# Comparing volume per atom and formation energy across crystals that contain boron

We use SevenNet with SevenNet-l3i5 to calculate the volume per atom and formation energy of 8 crystals that contain boron. The table shows the results.

| crystal | volume per atom (Å³) | formation energy (eV/atom) |
|---|---|---|
| UReB4 (Cmmm) | 10.3 | -0.534 |
| Sc2BN3 (P-3m1) | 9.4 | -0.721 |
| CoB (Cmcm) | 7.8 | -0.411 |
| BC2N (Pmm2) | 5.9 | -0.187 |
| MgNi3B (Pm-3m) | 11.4 | -0.283 |
| BaAlBO3F2 (P-62c) | 12.7 | -3.199 |
| CoPtB2 (Pmn2_1) | 9.6 | -0.251 |
| Ru2BSb (P2_1) | 15.3 | 0.023 |

Ru2BSb has the largest volume per atom in the table (15.3 Å³), and BC2N has the smallest volume per atom (5.9 Å³). For this set of crystals, knowing the volume per atom tells us little about the formation energy.